The 10 point defects in crystals that contain manganese in this table are compared by maximum atomic spin moment and gap between filled and empty levels. The calculations used HSE06 and were run in the unnamed plane-wave code. Structural relaxation preceded the calculations and was done with r2SCAN.

| crystal | crystal structure | defect | max. spin moment of an atom (μB) | gap between filled and empty levels (eV) |
|---|---|---|---|---|
| La2MgMnO6 | R-3 | Ca-doped, cell of 40 atoms | 2.717 | 3.7 |
| MgMnTeO6 | P312 | O vacancy, cell of 26 atoms | 3.027 | 1.7 |
| MnAlO3 | P-1 | Zn-doped, cell of 30 atoms | 3.320 | 2.0 |
| MnNiF6 | R-3 | Mn-on-Ni antisite, cell of 32 atoms | 4.113 | 0.8 |
| MnIn2O4 | spinel | N-doped, cell of 28 atoms | 4.136 | 1.4 |
| MnS | I-4m2 | Zn-doped, cell of 32 atoms | 4.255 | 3.3 |
| K2MnS2 | Ibam | 12.5% As | 4.287 | 0.9 |
| Rb2MnS2 | Ibam | Cu-doped, cell of 30 atoms | 4.301 | 0.9 |
| MnCdSe2 | Cm | S-doped, cell of 32 atoms | 4.399 | 2.1 |
| MnCN2 | R-3m | As-doped, cell of 32 atoms | 4.460 | 2.5 |

Sorted by gap between filled and empty levels, the crystals show no systematic order in maximum atomic spin moment. Of the crystals listed, Ca-doped La2MgMnO6 has the largest gap between filled and empty levels, 3.7 eV, and the Mn-on-Ni antisite in MnNiF6 has the smallest, 0.8 eV.